Crystals of space group Pm-3m: bulk modulus, transverse speed of sound and shear modulus

Values of bulk modulus, transverse speed of sound and shear modulus for 8 crystals of space group Pm-3m are given below. They were calculated with UPET 0.3.1 at the PET-OMAD-S level.

```
crystal   bulk modulus (GPa)  transverse speed of sound (km/s)  shear modulus (GPa)
ZrTi3C4                  228                               5.1                  143
Si                        99                               3.6                   39
As                        82                               2.6                   45
Lu3ZrP4                   88                               2.4                   47
Sr4Te3S                   42                               2.2                   24
K4IF3                     20                               2.1                   11
Ba3CdF8                   71                               2.0                   21
SnPb3Se4                  48                               1.7                   22
```

For ZrTi3C4 the shear modulus is 143 GPa, the highest value here. For K4IF3 it is 11 GPa, the lowest value. Where the shear modulus is higher, the bulk modulus is mostly higher too. An exception: Sr4Te3S has a higher shear modulus than Ba3CdF8 (24 GPa against 21 GPa), yet its bulk modulus of 42 GPa is lower than the 71 GPa of Ba3CdF8.